**Crystals of space group I4/mmm: effective hole mass, band gap and effective electron mass**

For 6 crystals of space group I4/mmm, effective hole mass, band gap and effective electron mass were calculated with PBE, using VASP 6.6.1. The results are collected below. The geometries come from a prior relaxation with PBEsol. Mean atomic mass follows from the formula alone and is not a result of the calculations.

| crystal | mean atomic mass (u) | hole mass (mₑ) | band gap (eV) | electron mass (mₑ) |
|---|---|---|---|---|
| Sr4Sb2O | 87.14 | 0.265 | 0.9 | 0.21 |
| Sc2GaN3 | 33.61 | 0.346 | 0.4 | 0.25 |
| K2Na3I5 | 78.17 | 1.176 | 3.7 | 0.30 |
| Zr2Pb3O7 | 76.34 | 0.537 | 2.1 | 0.41 |
| Ba2Ca3As2O2 | 64.08 | 0.856 | 1.1 | 0.56 |
| Mg3H2Cl4 | 24.08 | 0.916 | 3.8 | 0.65 |

The largest effective hole mass belongs to K2Na3I5 with 1.176 mₑ, the smallest effective hole mass to Sr4Sb2O with 0.265 mₑ. For most crystals, the larger the effective hole mass, the larger the band gap. Sc2GaN3 and Sr4Sb2O go against this. Sc2GaN3 has the larger effective hole mass (0.346 mₑ against 0.265 mₑ), yet its band gap, 0.4 eV, is smaller than that of Sr4Sb2O, 0.9 eV.